**Calculated minimum optical phonon frequency and Fermi velocity of crystals of four elements**

We calculated the minimum optical phonon frequency and Fermi velocity of 10 crystals of four elements with PBE in CP2K, and the table summarizes the results.

| crystal | structure | min. optical phonon at Γ (cm⁻¹) | mean Fermi velocity (×10⁵ m/s) |
|---|---|---|---|
| LiGaInPt | F-43m | 104.31 | 10.7 |
| LiGaCdPt | F-43m | 112.27 | 10.6 |
| LiGaAuPt | F-43m | 112.62 | 9.8 |
| LiGaAgPt | F-43m | 124.12 | 9.7 |
| InBSbAs | R3m | 50.03 | 8.0 |
| AlTlSeS | P4/mmm | -204.56 | 7.6 |
| LiSnTeSe | R3m | 75.05 | 6.3 |
| TaCoRhRu | Pmmm | 126.96 | 3.7 |
| TiCoCuPt | Pmmm | 117.48 | 3.4 |
| HfSiSnC | Pmm2 | 58.28 | 3.2 |

Looking at the Fermi velocity column, the largest value is 10.7 ×10⁵ m/s for LiGaInPt and the smallest is 3.2 ×10⁵ m/s for HfSiSnC. In this table there is no clear relation between the minimum optical phonon frequency and the Fermi velocity. The phonon table uses negative numbers to denote imaginary frequencies. Where one occurs, the conclusion is that the structure is not stable in the form given.